For 6 crystals of space group Cc, the lattice parameter c and mean nearest-neighbour distance were calculated with LDA using Quantum ESPRESSO, and the results are given below. The mean atomic mass is not a calculated result but follows from the formula.

```
crystal  c (Å)  mean atomic mass (u)  mean nearest-neighbour distance (Å)
SiS2     9.515                 30.74                               2.1246
SiSe2    9.991                 62.01                               2.2787
BaSeS    9.040                 82.79                               2.5640
Al2Te3   7.871                 87.35                               2.5794
Ga2Te3   7.830                104.45                               2.5816
In2Te3   8.233                122.49                               2.7524
```

Crystals with a larger mean nearest-neighbour distance mostly have a smaller lattice parameter c, though not without exception. The tendency does not hold for SiSe2 and SiS2. With 2.2787 Å against 2.1246 Å, SiSe2 leads in mean nearest-neighbour distance, while its lattice parameter c of 9.991 Å is larger than the 9.515 Å of SiS2.